Table of band gap, mean nearest-neighbour distance and density for crystals of the CdI2 type

This table gives calculated values of the band gap, mean nearest-neighbour distance and density for 8 crystals of the CdI2 type. The calculations were carried out with r2SCAN+D4 in VASP 6.6.1. The mean atomic mass is derived from the composition given by the formula, not from any calculation.

| crystal | band gap (eV) | mean atomic mass (u) | mean nearest-neighbour distance (Å) | density (g/cm³) |
|---|---|---|---|---|
| MgF2 | 7.9 | 20.8 | 1.9917 | 2.974 |
| BeCl2 | 6.5 | 26.6 | 2.2540 | 2.525 |
| SiS2 | 1.7 | 30.7 | 2.3009 | 2.795 |
| MgCl2 | 6.5 | 31.7 | 2.4945 | 2.377 |
| MgBr2 | 5.2 | 61.4 | 2.6684 | 3.804 |
| SiSe2 | 0.7 | 62.0 | 2.4615 | 4.744 |
| MgI2 | 4.1 | 92.7 | 2.9221 | 4.425 |
| SiTe2 | 0.0 | 94.4 | 2.7134 | 5.583 |

Of all the entries, MgF2 shows the smallest mean nearest-neighbour distance and MgI2 the largest, with values of 1.9917 Å and 2.9221 Å respectively. In general, the mean atomic mass is higher where the mean nearest-neighbour distance is larger, with some exceptions.

A case that does not fit is that of MgCl2 and SiSe2. The mean nearest-neighbour distance is 2.4945 Å for MgCl2 and 2.4615 Å for SiSe2, and the mean atomic mass is 31.7 u and 62.0 u, so the crystal with the larger mean nearest-neighbour distance here has the lower mean atomic mass. A clear trend appears in the series MgF2 1.9917 Å, MgCl2 2.4945 Å, MgBr2 2.6684 Å, MgI2 2.9221 Å. Here a single element moves down its group, and the mean nearest-neighbour distance becomes larger each time.